For 16 crystals that contain indium I have computed the volume per atom and density of states near the Fermi level with PBE, using VASP 6.6.1. The results are collected in the table below. I have included the mean atomic mass for reference. It is taken from the formula, not computed.

| crystal | structure | mean atomic mass (u) | volume per atom (Å³) | DOS within 0.2 eV of the Fermi level (states/eV per atom) |
|---|---|---|---|---|
| GaIn4Sb4As | R3m | 109.10 | 33.82 | 0.042 |
| In3BSb4 | Pm | 105.29 | 31.22 | 0.108 |
| InB4PN4 | R3m | 24.51 | 8.84 | 0.123 |
| Ga2InSbP2 | P3m1 | 73.00 | 25.66 | 0.146 |
| AlIn3As2N2 | Cmm2 | 68.66 | 20.39 | 0.182 |
| LiIn2Pt | Heusler | 107.92 | 18.13 | 0.251 |
| Li2In | Cmcm | 42.90 | 18.73 | 0.285 |
| AlInAs2N4 | P-4m2 | 43.46 | 13.95 | 0.291 |
| AlInSbN | Cm | 69.39 | 20.44 | 0.301 |
| AlInAu | half-Heusler | 112.92 | 21.51 | 0.309 |
| Mg2InAu | Pmm2 | 90.10 | 21.13 | 0.327 |
| Al2In | Cmcm | 56.26 | 20.93 | 0.436 |
| La4InSi4Sn | P4/m | 90.15 | 25.54 | 0.454 |
| InAgSb2 | C2/m | 116.55 | 25.72 | 0.488 |
| SrInN | P4_2/mmc | 72.15 | 22.71 | 0.490 |
| LiGd2ZnIn2 | P-6m2 | 102.74 | 23.98 | 0.735 |

Of the crystals in the table, GaIn4Sb4As has the largest volume per atom, 33.82 Å³, and InB4PN4 the smallest, 8.84 Å³. Looking down the table, I see that the crystals with a larger volume per atom mostly show a higher mean atomic mass too. I note an exception in SrInN and LiIn2Pt. Although SrInN has a larger volume per atom (22.71 Å³) than LiIn2Pt (18.13 Å³), its mean atomic mass of 72.15 u is lower than the 107.92 u found for LiIn2Pt. Ga2InSbP2 and AlInAu also run against the tendency: the volume per atom is 25.66 Å³ for Ga2InSbP2 and 21.51 Å³ for AlInAu, yet the mean atomic mass is 73.00 u for Ga2InSbP2 and 112.92 u for AlInAu, so the mean atomic mass of Ga2InSbP2 is lower. With a volume per atom of 25.66 Å³, Ga2InSbP2 is very close to InAgSb2 at 25.72 Å³. The mean atomic mass, on the other hand, is 73.00 u for Ga2InSbP2 and 116.55 u for InAgSb2. If I take only the 5 crystals that contain antimony, the mean volume per atom comes to 27.37 Å³. The remaining crystals give a mean of 19.62 Å³.